The maximum atomic spin moment and volume per atom of crystals of three elements

Set out below are the maximum atomic spin moment and volume per atom of 18 crystals of three elements. Every value was calculated with VASP 6.6.1, using PBE.

```
crystal              max. spin moment of an atom (μB)  volume per atom (Å³)
LaMn3As3 (P6_3/mmc)                              3.76                 22.15
Mn2NCl (P3m1)                                    3.27                 13.33
VMn5As4 (Cmc2_1)                                 3.12                 14.56
Fe21Ge6Pb2 (Fm-3m)                               3.02                 13.96
Cr6Co16Ge7 (Fm-3m)                               2.68                 12.43
FeNiP (Pm)                                       2.00                 11.06
Zr3TaFe8 (R3m)                                   1.85                 14.11
Cr3Co4B7 (Cmcm)                                  1.75                  8.30
CoNi2Cu2 (R3m)                                   1.66                 11.28
Mg7CuO8 (P2/m)                                   0.60                  9.62
LaIn7Co2 (I4/mmm)                                0.46                 23.01
CaCoP (I4_1md)                                   0.41                 17.42
NbCr5B3 (Pmma)                                   0.00                 10.24
ZnGa11Co4 (P2/m)                                 0.00                 15.86
TaCrBe4 (P6_3/mmc)                               0.00                 10.22
V4NiAs (P4/mcc)                                  0.00                 13.52
FeB3C (P2_1/c)                                   0.00                  7.27
LuAl9Ni3 (R32)                                   0.00                 15.97
```

No crystal in the table exceeds LaIn7Co2 in volume per atom (23.01 Å³), and none falls below FeB3C (7.27 Å³). As far as these crystals are concerned, the volume per atom and the maximum atomic spin moment seem to vary independently. A similar volume per atom does not guarantee a similar maximum atomic spin moment: Mn2NCl (13.33 Å³) and V4NiAs (13.52 Å³) have maximum atomic spin moments of 3.27 μB and 0.00 μB respectively.